## Survey of densities of states near the Fermi level across crystals of space group Cm

We consider 12 crystals of space group Cm. Their densities of states near the Fermi level were computed in Quantum ESPRESSO at the PBEsol level and are listed below. The column for mean atomic mass is taken from the formula alone, not from the calculations.

| crystal | DOS within 0.2 eV of the Fermi level (states/eV per atom) | mean atomic mass (u) |
|---|---|---|
| Al2AsN | 0.03 | 35.72 |
| Al5Ni2Cu2Rh | 0.36 | 48.23 |
| HfSi3Ge2C2 | 0.13 | 54.00 |
| Ga3AsPN | 0.02 | 54.85 |
| Si2GeSn | 0.34 | 61.88 |
| Ga3InSb2N2 | 0.27 | 74.44 |
| ZrCu | 0.99 | 77.39 |
| HfTa2Nb2C5 | 0.31 | 78.63 |
| AlInAuAs3 | 0.45 | 93.92 |
| Cs4Sb3Cl3 | 1.06 | 100.33 |
| GaInSb2 | 0.41 | 107.02 |
| Pt2Te3Se | 0.38 | 141.99 |

On the whole, the mean atomic mass is higher where the density of states near the Fermi level is higher. This is a tendency, not a law. Al5Ni2Cu2Rh is an exception. Its density of states near the Fermi level is higher than that of Ga3InSb2N2 (0.36 states/eV per atom against 0.27 states/eV per atom). Yet its mean atomic mass, 48.23 u, is lower than that of Ga3InSb2N2, 74.44 u. The 3 crystals that contain nitrogen have a mean density of states near the Fermi level of 0.11 states/eV per atom. For the others, the mean is 0.49 states/eV per atom. At the top of the range lies Cs4Sb3Cl3, with a density of states near the Fermi level of 1.06 states/eV per atom. At the bottom lies Ga3AsPN, with 0.02 states/eV per atom.